### Effective hole mass, minimum direct gap and lattice parameter b of crystals of space group Pm that contain sulfur, calculated values

This entry collects the effective hole mass, minimum direct gap and lattice parameter b of 18 crystals of space group Pm that contain sulfur. The values are results of PBE+D3(BJ) calculations performed with VASP.

| crystal | hole mass (mₑ) | minimum direct gap (eV) | b (Å) |
|---|---|---|---|
| WMoS4 | 0.7 | 1.59 | 3.155 |
| W4SeS7 | 0.7 | 1.36 | 3.169 |
| WMo3Se2S6 | 0.8 | 1.31 | 3.183 |
| Ta2Re2Se3S5 | 1.0 | 1.24 | 3.226 |
| WMo3S8 | 0.7 | 1.20 | 3.181 |
| Mo4Se5S3 | 0.9 | 1.15 | 3.228 |
| Mo4TeSe4S3 | 0.9 | 1.10 | 3.255 |
| Sb4TeSeS2I4 | 1.6 | 1.10 | 4.110 |
| GaInS2 | 0.3 | 1.05 | 3.709 |
| Mo4TeSe6S | 1.1 | 1.01 | 3.289 |
| Al8Te2Se5S | 0.4 | 0.99 | 3.797 |
| Ga4Se3S | 0.3 | 0.95 | 3.728 |
| Mo4Te3Se2S3 | 1.4 | 0.91 | 3.313 |
| PtSnSeS3 | 0.4 | 0.88 | 3.683 |
| Zr4SeS7 | 0.3 | 0.69 | 3.651 |
| PtSn3Se3S5 | 0.6 | 0.68 | 3.705 |
| Bi2Sb2Te5S | 0.1 | 0.37 | 4.257 |
| In4TeSe2S | 0.1 | 0.36 | 4.076 |

As a rule, the minimum direct gap and the lattice parameter b move in opposite directions in this table, although individual crystals may depart from this. The tendency does not hold for Sb4TeSeS2I4 and Zr4SeS7. With a minimum direct gap of 1.10 eV, Sb4TeSeS2I4 lies above Zr4SeS7 at 0.69 eV, yet the lattice parameter b of Sb4TeSeS2I4 is larger, with 4.110 Å against 3.651 Å. Of the crystals listed, 7 contain molybdenum. Their mean lattice parameter b is 3.229 Å, compared with 3.737 Å for the others. Calculations of this kind do not show whether all of these crystals can be made, and some of them exist only on paper.